This table brings together 8 crystals that contain cobalt and their net spin moment per atom, maximum atomic orbital moment and density of states near the Fermi level. The numbers come from PBEsol+SOC calculations run in VASP. For the geometry, we relied on structures that had already been relaxed with PBEsol.

```
crystal    structure  net moment per atom (μB)  max. orbital moment of an atom (μB)  DOS within 0.2 eV of the Fermi level (states/eV per atom)
CaCo2O6        P-31m                       0.4                                 0.03                                                       0.56
CaCoNiGe2      I-4m2                       0.1                                 0.04                                                       0.65
Fe2CoGe        F-43m                       1.2                                 0.05                                                       0.49
AlCoNiIr        Pmmm                       0.3                                 0.07                                                       1.23
CdCo          P6/mmm                       0.7                                 0.08                                                       0.78
CoPdPtRu        Pmmm                       0.6                                 0.09                                                       1.51
CoAg            R-3m                       0.9                                 0.09                                                       1.15
CoAg          P4/mmm                       0.9                                 0.12                                                       1.26
```

On the whole, crystals with a larger maximum atomic orbital moment also have a higher density of states near the Fermi level, though not every pair follows this. Not all crystals follow this pattern. The maximum atomic orbital moment is larger for Fe2CoGe (0.05 μB) than for CaCo2O6 (0.03 μB), whereas the density of states near the Fermi level of Fe2CoGe (0.49 states/eV per atom) is lower than that of CaCo2O6 (0.56 states/eV per atom).